The table below lists the density of states near the Fermi level, change in volume per atom and distance to the site's neighbours of 16 point defects in crystals that contain nitrogen, all calculated with PBEsol in Quantum ESPRESSO 7.5.

```
crystal   crystal structure                                        defect  DOS within 0.4 eV of the Fermi level (states/eV per atom)  change in volume (%)  mean distance to neighbours (Å)
Sc3ZrN4               Pm-3m                     P-doped, cell of 32 atoms                                                      0.157                 3.376                            2.405
Ta4N5                  I4/m                    As-doped, cell of 36 atoms                                                      0.275                 3.721                            2.399
TaW2MoN4               Amm2                                         25% C                                                      0.358                 0.554                            2.190
AlGaAsN                P3m1                                        25% Ge                                                      0.217                 1.009                            1.944
ZrHfN2               P4/mmm                    As-doped, cell of 32 atoms                                                      0.305                 4.318                            2.473
Hf2TiCN2               P3m1                     S-doped, cell of 24 atoms                                                      0.301                 3.291                            2.394
Zr4CN3                 R-3m                                       16.7% O                                                      0.320                -0.039                            2.309
Zr3CN2                P-3m1                    Pb-doped, cell of 24 atoms                                                      0.244                 3.446                            2.457
Zr4HfCN4                R3m                                         25% P                                                      0.322                 9.456                            2.614
WN                  WC type                                      5.56% Mo                                                      0.504                -0.025                            2.209
Ta2Mo2CN              I-4m2                     W-doped, cell of 30 atoms                                                      0.448                 0.013                            2.138
TaWCN                  Pmm2  25% O, −2% biaxial strain in the (001) plane                                                      0.124                 0.088                            2.202
TaWN2                  Pmm2                                       16.7% O                                                      0.451                 0.734                            2.256
NbN                 WC type                                      5.56% Zn                                                      0.239                -0.249                            2.298
Ti2NbVN4               Pmmm                                       12.5% H                                                      0.555                -1.046                            2.127
HgGeN2                 P3m1                                        25% Li                                                      0.238                -5.292                            2.032
```

As a rule, though not without exceptions, a larger distance to the site's neighbours goes together with a larger change in volume per atom in this table. NbN with 5.56% Zn and AlGaAsN with 25% Ge go against this tendency. NbN with 5.56% Zn has the larger distance to the site's neighbours (2.298 Å against 1.944 Å), yet its change in volume per atom is smaller: -0.249 % against 1.009 %.